The values in this table come from PET-OMAD-S calculations in UPET and cover the density and Debye temperature of 14 crystals of space group P4/mmm that contain nitrogen.

| crystal | density (g/cm³) | elastic Debye temperature (K) |
|---|---|---|
| Sr2CaSbN | 4.592 | 339.91 |
| ZrInN2 | 7.828 | 488.72 |
| Al5GaN6 | 4.707 | 1052.31 |
| BaCa2BiN | 5.494 | 285.55 |
| AlMoN2 | 6.723 | 613.67 |
| TiTaCN | 10.358 | 604.01 |
| CaMg2AsN | 3.491 | 542.93 |
| Zr2CN | 7.076 | 664.51 |
| Ti4CN3 | 5.412 | 887.67 |
| TaMoN2 | 12.391 | 425.68 |
| HfNb2N3 | 10.385 | 565.32 |
| ZrTiN2 | 6.512 | 710.63 |
| TiMoN2 | 7.453 | 620.42 |
| Nb4CN3 | 8.309 | 642.11 |

The density does not follow the Debye temperature in any clear way here. The density ranges from 3.491 g/cm³ for CaMg2AsN to 12.391 g/cm³ for TaMoN2.

Some of the crystals here exist only on paper, and calculations like these do not tell which of them can be made.